## Computed electron affinity, ionisation energy and band gap of selected films with (110) faces

The following electron affinity, ionisation energy and band gap of 17 films with (110) faces come from calculations I ran in VASP 6.6.1 with HSE06. I took the structures from an earlier relaxation at the PBE level.

```
crystal       crystal structure                    film  electron affinity (eV)  ionisation energy (eV)  band gap (eV)
HfC(110)            zinc blende                  10.7 Å                     2.8                    3.60            0.8
Ba2Te3(110)              I4_1md                   7.0 Å                     3.2                    4.59            1.4
SiGeSn2(110)               Imm2        12.4 Å, H-capped                     3.8                    4.97            1.1
In2SbP(110)                   –   9 Å, P at the surface                     4.3                    5.23            1.0
GaSb(110)           zinc blende                   4.4 Å                     3.6                    5.26            1.6
AlSb(110)           zinc blende                  15.4 Å                     4.0                    5.26            1.2
Al2PN(110)                    –   8 Å, N at the surface                     4.1                    5.49            1.4
HgSe(110)           zinc blende                   8.9 Å                     4.6                    5.87            1.3
Mg3ZnO4(110)             P4/mmm                  10.7 Å                     2.1                    5.99            3.9
BP(110)             zinc blende                  11.3 Å                     5.0                    6.03            1.1
InAgSe2(110)              I-42d                   8.8 Å                     4.4                    6.24            1.9
Zn3Se2S(110)                  –  12 Å, S at the surface                     3.7                    6.38            2.7
AlAgSe2(110)              I-42d                  10.7 Å                     3.9                    6.46            2.6
AlN(110)            zinc blende                   6.2 Å                     2.9                    6.61            3.7
Ge2N2O(110)                Imm2                   5.9 Å                     4.7                    7.31            2.6
BiVO4(110)             I4_1/amd                   5.2 Å                     4.2                    8.82            4.7
SiGeO4(110)              C222_1                   5.1 Å                     3.8                    9.77            5.9
```

Where the ionisation energy is higher, the band gap tends to be larger too. BP(110) and GaSb(110) go against this: BP(110) has the higher ionisation energy of the two (6.03 eV against 5.26 eV), yet its band gap is smaller (1.1 eV against 1.6 eV). AlAgSe2(110) and Mg3ZnO4(110) likewise go against the tendency. Although AlAgSe2(110) has the higher ionisation energy of the two, at 6.46 eV versus 5.99 eV for Mg3ZnO4(110), its band gap of 2.6 eV is smaller than that of Mg3ZnO4(110), which is 3.9 eV. Averaged over the 4 crystals that contain oxygen, the band gap is 4.3 eV. For the rest it is 1.7 eV. The band gap is largest for SiGeO4(110) and smallest for HfC(110). Mg3ZnO4(110) and BP(110) have nearly the same ionisation energy (5.99 eV and 6.03 eV) but clearly different band gap (3.9 eV and 1.1 eV).